# A table of surface energy and mean nearest-neighbour distance for films with (101) faces

Each row is one of 14 films with (101) faces, and the columns give its surface energy and mean nearest-neighbour distance as calculated with PET-OMat-S using UPET.

| crystal | crystal structure | film | surface energy (J/m²) | mean nearest-neighbour distance (Å) |
|---|---|---|---|---|
| ScAlN2(101) | I4_1/amd | 7.7 Å | 1.5 | 1.98 |
| Co2B(101) | I4/mcm | 8.0 Å | 2.7 | 2.05 |
| Co2NiSi6(101) | I4/mmm | 3.7 Å | 1.5 | 2.30 |
| LaCo2P2(101) | I4/mmm | 7.1 Å | 1.2 | 2.32 |
| PtSi4(101) | P4/nbm | 7.3 Å | 0.9 | 2.42 |
| Ni4Mo(101) | I4/m | 6.0 Å | 2.8 | 2.44 |
| SrNi2As2(101) | I4/mmm | 7.6 Å | 0.6 | 2.46 |
| FeNi(101) | P4/mmm | 8.2 Å | 2.1 | 2.48 |
| Zr2Ni(101) | I4/mcm | 4.0 Å | 1.6 | 2.49 |
| Ta2Si(101) | I4/mcm | 9.8 Å | 2.5 | 2.58 |
| FeSn2(101) | I4/mcm | 6.1 Å | 0.7 | 2.63 |
| In2Ni(101) | I4/mcm | 8.4 Å | 0.6 | 2.63 |
| Hf2Ga(101) | I4/mcm | 6.2 Å | 1.8 | 2.77 |
| Sc2Sb(101) | P4/nmm | 11.0 Å | 1.3 | 2.94 |

Sorting by surface energy does not sort the crystals by mean nearest-neighbour distance in any clear way, so the two seem unrelated in this table. Sc2Sb(101) has the largest mean nearest-neighbour distance, 2.94 Å, and ScAlN2(101) the smallest, 1.98 Å.